This table gives formation energy and volume per atom for 12 crystals that contain silicon. The values are not measured. They were calculated with PBE, using VASP 6.6.1.

```
crystal          structure  formation energy (eV/atom)  volume per atom (Å³)
NiSiGe        half-Heusler                      −0.217                  14.7
Ni3Si3Pb2P6          I-43m                      −0.080                  17.6
W2Mo2Si7Ge            P4mm                      −0.356                  13.9
ZnCdSi               P-6m2                       0.276                  19.5
Ta4Co4Si7           I4/mmm                      −0.630                  13.1
BaZrAl4Si3Ge            Pm                      −0.197                  21.3
MgIn2Cd2SiO8            Cm                      −1.765                  13.1
Zr2MnSi3Ge            Cmcm                      −0.577                  16.5
NiPdIr2Si4              Pm                      −0.613                  14.1
Si2Sn         antifluorite                       0.744                  23.5
TiPdSi                F222                      −0.428                  15.2
Zr3TaSi2Ge2             Pm                      −0.689                  17.7
```

The table shows a tendency for the formation energy to increase with the volume per atom. Some crystals do not fit this tendency. Compare Zr3TaSi2Ge2 and W2Mo2Si7Ge. Zr3TaSi2Ge2 has the larger volume per atom, 17.7 Å³ against 13.9 Å³. Its formation energy, however, is lower: −0.689 eV/atom against −0.356 eV/atom.